The values of net spin moment per atom and degree of spin polarisation near the Fermi level shown here for 6 crystals of space group P-4m2 come from r2SCAN calculations carried out in GPAW 26.7.0. Structures were not relaxed in these runs but taken from a prior relaxation with PBEsol. The mean atomic mass was worked out from the formula of each crystal, not from the calculations.

| crystal | mean atomic mass (u) | net moment per atom (μB) | degree of spin polarisation (%) |
|---|---|---|---|
| Mn4GaCo2Si | 54 | 1.631 | 12 |
| Mn2Co3Au3 | 110 | 1.644 | 51 |
| Mn4Co2SiPb | 72 | 1.848 | 44 |
| Mn4Co2SiSn | 61 | 1.737 | 37 |
| Na2MnCoAs2 | 52 | 0.797 | 1 |
| Mn2Au3Ir3 | 160 | 1.018 | 37 |

On the whole, crystals with a higher degree of spin polarisation near the Fermi level also have a higher mean atomic mass, though the trend is not strict. Comparing Mn4Co2SiPb and Mn2Au3Ir3 shows an exception. The degree of spin polarisation near the Fermi level is higher for Mn4Co2SiPb (44 %) than for Mn2Au3Ir3 (37 %). The mean atomic mass, however, is lower for Mn4Co2SiPb (72 u) than for Mn2Au3Ir3 (160 u). Mn2Co3Au3 has the highest degree of spin polarisation near the Fermi level in the table, at 51 %, while Na2MnCoAs2 has the lowest degree of spin polarisation near the Fermi level, at 1 %.